The following values of substitution energy, distance to the site's neighbours and change in volume per atom were obtained by calculation for 7 carbon-doped crystals that contain boron. All calculations used PBE as implemented in the unnamed plane-wave code.

```
crystal  crystal structure                     defect  substitution energy (eV)  mean distance to neighbours (Å)  change in volume (%)
Sc3InB               Pm-3m  C-doped, cell of 35 atoms                     −1.40                             2.29                −1.287
TiB                   Pnma  C-doped, cell of 32 atoms                      0.30                             1.73                −0.931
Mo3B                  Cmcm  C-doped, cell of 24 atoms                      1.03                             2.33                −0.536
ZrB2                P6/mmm  C-doped, cell of 24 atoms                      1.86                             1.79                −0.982
Mo3B2               P4/mbm  C-doped, cell of 30 atoms                      1.90                             1.94                −0.411
FeNiB2              Pmn2_1  C-doped, cell of 32 atoms                      1.96                             2.06                 0.309
BN                wurtzite  C-doped, cell of 72 atoms                      4.14                             1.58                 0.397
```

In general, the substitution energy is higher where the change in volume per atom is larger. An exception is found in C-doped TiB and C-doped ZrB2: the change in volume per atom of C-doped TiB is larger (−0.931 % against −0.982 %), but its substitution energy of 0.30 eV is lower than the 1.86 eV of C-doped ZrB2. The substitution energy ranges from −1.40 eV for C-doped Sc3InB to 4.14 eV for C-doped BN. Each defect is neutral. Atoms added or removed are exchanged with the pure elements, and the energies refer to this.